# Results for crystals of space group P4/mmm: elastic constant C44, Poisson's ratio and density

Using UPET at the PET-OMat-S level, we calculated the elastic constant C44, Poisson's ratio and density of 8 crystals of space group P4/mmm. The table summarizes the results.

<table>
<tr><th>crystal</th><th>C44 (GPa)</th><th>Poisson's ratio</th><th>density (g/cm³)</th></tr>
<tr><td>MgPbS2</td><td>25.26</td><td>0.2544</td><td>5.30</td></tr>
<tr><td>ZrVN2</td><td>104.54</td><td>0.2632</td><td>6.57</td></tr>
<tr><td>Ti2CuMo</td><td>23.76</td><td>0.3776</td><td>6.94</td></tr>
<tr><td>AlFeCo2</td><td>137.78</td><td>0.2700</td><td>7.21</td></tr>
<tr><td>Ti2Ru3W</td><td>110.85</td><td>0.3023</td><td>10.96</td></tr>
<tr><td>TaAlRu2</td><td>102.77</td><td>0.2828</td><td>11.47</td></tr>
<tr><td>LaZnPt2</td><td>24.96</td><td>0.3967</td><td>12.62</td></tr>
<tr><td>TaRu</td><td>58.16</td><td>0.3771</td><td>14.64</td></tr>
</table>

Crystals with a higher Poisson's ratio tend to have a higher density as well. The trend does not hold for Ti2CuMo and TaAlRu2. Although the Poisson's ratio of Ti2CuMo is higher (0.3776 versus 0.2828), its density, 6.94 g/cm³, is lower than that of TaAlRu2, 11.47 g/cm³.